The following degree of spin polarisation near the Fermi level and net spin moment per atom of 6 crystals that contain chromium were calculated with GPAW at the LDA level. The crystal structures were relaxed beforehand with PBEsol.

| crystal | degree of spin polarisation (%) | net moment per atom (μB) |
|---|---|---|
| MnCr3Se4 (P2/m) | 16 | 1.7 |
| NbCrCN (R3m) | 37 | 0.4 |
| MnCr3Te4 (P2/m) | 13 | 1.7 |
| TiCrCN (R3m) | 40 | 0.2 |
| MnCr3S4 (P2/m) | 8 | 1.1 |
| CrW2CN2 (Imm2) | 26 | 0.4 |

- The 3 crystals that contain carbon have a mean net spin moment per atom of 0.3 μB, the others one of 1.5 μB.
- The net spin moment per atom tends to run against the degree of spin polarisation near the Fermi level: a higher degree of spin polarisation near the Fermi level usually comes with a smaller net spin moment per atom.
- MnCr3Se4 and MnCr3S4 go against this tendency: MnCr3Se4 has the higher degree of spin polarisation near the Fermi level (16 % against 8 %), yet its net spin moment per atom is larger (1.7 μB against 1.1 μB).